The table lists the elastic constant C33, elastic constant C11, elastic constant C12 and volume per atom of 9 crystals that contain chlorine, as calculated at the PET-OMat-S+D3(BJ) level with UPET.

| crystal | structure | C33 (GPa) | C11 (GPa) | C12 (GPa) | volume per atom (Å³) |
|---|---|---|---|---|---|
| Cs2SnPbCl6 | P4/m | 54.19 | 28.5 | 18.33 | 34.636 |
| ScAlCl6 | R3 | 22.67 | 53.6 | 21.29 | 23.989 |
| LuScCl6 | R3 | 20.53 | 38.1 | 17.67 | 26.975 |
| BaCl2 | P-62m | 51.00 | 56.9 | 29.75 | 29.268 |
| Zr2BrN2Cl | R3m | 40.82 | 170.9 | 74.62 | 17.836 |
| Ti2BrN2Cl | R3m | 49.60 | 163.1 | 69.11 | 15.295 |
| AlCl3 | R-3c | 109.76 | 81.2 | 11.94 | 20.023 |
| VCl2 | CdI2 type | 13.93 | 78.2 | 10.04 | 20.847 |
| InAuCl4 | R-3m | 21.42 | 18.6 | 28.43 | 25.114 |

The volume per atom ranges from 15.295 Å³ for Ti2BrN2Cl to 34.636 Å³ for Cs2SnPbCl6. A tendency is observed for the elastic constant C11 to be lower where the volume per atom is larger. BaCl2 goes against this: its volume per atom is larger than that of InAuCl4 (29.268 Å³ against 25.114 Å³), yet its elastic constant C11 is higher (56.9 GPa against 18.6 GPa).